For 7 crystals of space group R-3m, the volume per atom and net spin moment per atom outside the frozen 4f shells were calculated with PBE in VASP 6.6.1 and collected in the table below.

| crystal | volume per atom (Å³) | net moment per atom, without frozen 4f (μB) |
|---|---|---|
| Sm2Co6NiSi4 | 16.14 | 0.334 |
| Nd2Zn2Co5 | 15.72 | 0.000 |
| PrCr9Cd2 | 14.88 | 0.014 |
| PrTl2Ni9 | 14.37 | 0.000 |
| Nd2Co12Os5 | 14.11 | 0.816 |
| Dy3Mn2Be7 | 14.01 | 0.335 |
| NdFe12C6 | 9.52 | 0.000 |

In this set, the volume per atom did not follow the net spin moment per atom outside the frozen 4f shells in any clear way. The 3 crystals that contain cobalt averaged 15.32 Å³ in volume per atom, while all other crystals averaged 13.20 Å³.